Calculated density and elastic constant C33 for crystals that contain rhodium

The table below lists density and elastic constant C33 for 14 crystals that contain rhodium. All values were calculated with SevenNet-0 in SevenNet 0.13.0.

| crystal | structure | density (g/cm³) | C33 (GPa) |
|---|---|---|---|
| Nb2Al5Cu2Rh5 | P4mm | 8.1 | 194.65 |
| Al2RhRu | P4/mmm | 7.9 | 258.06 |
| Al3CoNiRh | P3m1 | 6.7 | 250.97 |
| TaRhRu2 | P4/mmm | 13.6 | 324.78 |
| Al2NiRh | P4/mmm | 6.9 | 219.43 |
| RhIr2Mo | P3m1 | 16.4 | 410.63 |
| Al3NiRhIr | P3m1 | 9.1 | 248.13 |
| CuRh2Mo2 | I4mm | 10.5 | 262.17 |
| NiCuRh | P3m1 | 9.9 | 319.85 |
| LiLuRhSb | F-43m | 9.5 | 121.13 |
| Fe2CoRhN | P4/mmm | 8.4 | 356.64 |
| CoRh | WC type | 10.7 | 294.93 |
| AgRh2Ru | P3m1 | 11.4 | 284.62 |
| Co2RhIr | R-3m | 13.6 | 369.79 |

- RhIr2Mo comes out with the highest elastic constant C33, 410.63 GPa. At the other end is LiLuRhSb, with 121.13 GPa.
- Crystals with a higher elastic constant C33 mostly have a higher density as well. It is a tendency, not a strict rule.
- Against this, Al2RhRu has a higher elastic constant C33 than LiLuRhSb (258.06 GPa against 121.13 GPa). Its density, 7.9 g/cm³, is lower than that of LiLuRhSb, 9.5 g/cm³.
- A further case is Fe2CoRhN next to CuRh2Mo2. The elastic constant C33 is 356.64 GPa for Fe2CoRhN and 262.17 GPa for CuRh2Mo2, which makes it higher for Fe2CoRhN. The density of Fe2CoRhN, at 8.4 g/cm³, is still lower than that of CuRh2Mo2, at 10.5 g/cm³.
- 3 crystals in the table contain iridium. Their mean elastic constant C33 is 342.85 GPa, against 262.48 GPa for the others.